**Computed values for crystals of space group R-3m that contain carbon: lattice parameter a and formation energy**

Below are the lattice parameter a and formation energy of 10 crystals of space group R-3m that contain carbon. All values come from calculations with PBE in SIESTA 5.4.2.

```
crystal	a (Å)	formation energy (eV/atom)
Au4C3	3.27	1.6377
TaNbC2	3.17	-0.6727
Hf3WC4	3.24	-0.7636
Ti4WC5	3.07	-0.7701
Ti4MoC5	3.06	-0.7728
Hf5Al2C3	3.29	-0.8024
Ti4VC5	3.04	-0.8541
Ti4C3N	3.06	-1.2173
Zr4C3N	3.32	-1.2535
Hf4C3N	3.28	-1.2959
```

The formation energy does not rise or fall with the lattice parameter a in any consistent manner here.